For 14 crystals of space group C2/m that contain oxygen, the band gaps were calculated with SCAN in VASP 6.6.1 and are given below. The structures used here come from an earlier relaxation with PBEsol. The mean atomic mass follows directly from the composition and is not a calculated quantity.

| crystal | band gap (eV) | mean atomic mass (u) |
|---|---|---|
| Y2Si2O7 | 5.418 | 31 |
| ScAlO3 | 4.831 | 24 |
| TaAlO4 | 4.590 | 45 |
| ScGaO3 | 4.061 | 33 |
| LiNbO3 | 4.052 | 30 |
| ScInO3 | 3.475 | 42 |
| TiO2 | 3.179 | 27 |
| ZnGeO3 | 2.038 | 37 |
| AlIn2Cu3O6 | 1.050 | 45 |
| CdCu2SnO4 | 0.405 | 53 |
| TiO | 0.000 | 32 |
| VO2 | 0.000 | 28 |
| Ti3VO8 | 0.000 | 27 |
| Fe2SO | 0.000 | 40 |

- Replacing one element by the next one down its group lowers the band gap each time: ScAlO3 4.831 eV, ScGaO3 4.061 eV, ScInO3 3.475 eV.
- The mean atomic mass does not follow the band gap in any clear way.
- The 3 crystals that contain scandium have a mean band gap of 4.122 eV. For the others, the mean is 1.885 eV.